# Crystals of space group P4/mmm and their calculated band gaps

For 9 crystals of space group P4/mmm, we calculated the band gaps with PBE, using CP2K 2026.2. The results are collected in the table below. Relaxation of the crystal structures had been carried out earlier, with LDA. Unlike the other columns, the mean atomic mass is fixed by the formula and was not calculated.

```
crystal     mean atomic mass (u)  band gap (eV)
La2AlRuO6                  50.19          0.000
TiSnPb2O6                  67.70          1.665
Zn3Pd2                     81.80          0.000
ZrSn2Pb3O9                 72.95          2.215
Fe2Pd9Pt                  105.38          0.000
ZrTi2Pb3O9                 63.50          1.500
LuAl2BiO6                  53.39          2.446
Al6CuAg                    41.66          0.000
Ba3ZrHf2O9                 66.95          3.471
```

Within this table, the band gap and the mean atomic mass show no clear relation. Averaged over the 6 crystals that contain oxygen, the band gap is 1.883 eV. For the remaining crystals, the average is 0.000 eV. Measured band gaps are usually larger than those calculated with PBE.